Transverse speed of sound, Poisson's ratio and bulk modulus of crystals of three elements

The table below gives the transverse speed of sound, Poisson's ratio and bulk modulus of 15 crystals of three elements. All values come from PBEsol calculations carried out in the unnamed code.

```
crystal,structure,transverse speed of sound (km/s),Poisson's ratio,bulk modulus (GPa)
Y2Hf2O7,C2/m,2.2,0.3748,110
Ti3Cu2Mo,P4/mmm,2.5,0.3655,152
CuAgRu,P3m1,2.4,0.3543,193
In2NiS4,spinel,2.3,0.3303,68
LiInTe2,Imma,1.6,0.3295,40
Ti2Si3C5,P3m1,5.1,0.3020,197
ThRu2Si2,I4/mmm,3.1,0.2806,180
Nb3MoN4,P-6m2,4.6,0.2773,348
Pb3SeS2,P-3m1,2.0,0.2662,58
Al2W5Mo,P-4m2,3.2,0.2642,263
Ca3GeP,Pm-3m,3.1,0.2471,38
Ti3MoN4,P-6m2,5.4,0.2423,306
Ca3MnO4,P4/mmm,4.4,0.2408,122
TaV2N3,P-6m2,5.2,0.2034,352
ScTiN2,P4/mmm,6.2,0.1990,254
```

A higher bulk modulus tends to go with a higher transverse speed of sound in this table. One exception concerns Y2Hf2O7 and Ca3GeP: Y2Hf2O7 has the higher bulk modulus, 110 GPa compared with 38 GPa, but its transverse speed of sound, 2.2 km/s, is lower than the 3.1 km/s of Ca3GeP. For the 4 crystals that contain nitrogen, the transverse speed of sound averages 5.3 km/s. The remaining crystals average 2.9 km/s. The transverse speed of sound spans a range from 1.6 km/s for LiInTe2 to 6.2 km/s for ScTiN2.